## Elastic constant C12, shear modulus and mean nearest-neighbour distance in crystals that contain strontium

The following table contains the elastic constant C12, shear modulus and mean nearest-neighbour distance of 8 crystals that contain strontium. None of the values are measured. They were obtained from calculations with CHGNet 0.3.0 in the chgnet package.

```
crystal           structure  C12 (GPa)  shear modulus (GPa)  mean nearest-neighbour distance (Å)
Sr3BiN                Pm-3m      25.93                 7.49                                2.844
Sr2VGaO6              Fm-3m     109.22                62.67                                2.086
Sr2NbSnO6            P4/mmm      92.70                58.15                                2.217
Sr2MnSnO6            P4/mmm      78.77                63.33                                2.119
SrCdO2               P4/mmm     134.53                27.63                                2.331
SrRuO3     cubic perovskite     121.34                44.34                                2.157
Sr3CoIrO6              R-3c      71.40                29.97                                2.179
Sr3BiAs               Pm-3m       6.73                10.07                                3.155
```

Among the crystals in the table, Sr3BiAs has the largest mean nearest-neighbour distance, at 3.155 Å, and Sr2VGaO6 the smallest, at 2.086 Å. Crystals with a higher shear modulus tend to have a smaller mean nearest-neighbour distance, although the relation is not strict. Not every pair follows this rule. With 58.15 GPa against 44.34 GPa, Sr2NbSnO6 has a higher shear modulus than SrRuO3, but its mean nearest-neighbour distance is larger: 2.217 Å compared with 2.157 Å.

It should be kept in mind that such calculations do not establish whether each of these crystals can be synthesized. Some are known only as theoretical structures.